I calculated the basal-plane Drude plasma energy and c-axis product of resistivity and mean free path of 9 elemental crystals with WC, using FLEUR, and the values are collected below. I used structures that had been relaxed beforehand with PBEsol.

```
crystal  structure  basal-plane Drude plasma energy (eV)  c-axis product of resistivity and mean free path (×10⁻¹⁶ Ω m²)
Ru             hcp                                 8.575                                                             3.8
Tc             hcp                                 7.736                                                             3.8
Os             hcp                                 8.105                                                             4.3
Re             hcp                                 7.155                                                             4.5
Au          I4/mmm                                 8.939                                                             8.5
Tl             hcp                                 7.250                                                             8.7
Ti             hcp                                 3.891                                                             9.9
Li             hcp                                 6.551                                                             9.9
Hf             hcp                                 4.152                                                            11.4
```

As a tendency, the crystals whose basal-plane Drude plasma energy is higher have a smaller c-axis product of resistivity and mean free path. Au and Tc go against this. Au has the higher basal-plane Drude plasma energy of the two (8.939 eV against 7.736 eV), but its c-axis product of resistivity and mean free path of 8.5 ×10⁻¹⁶ Ω m² is larger than the 3.8 ×10⁻¹⁶ Ω m² of Tc.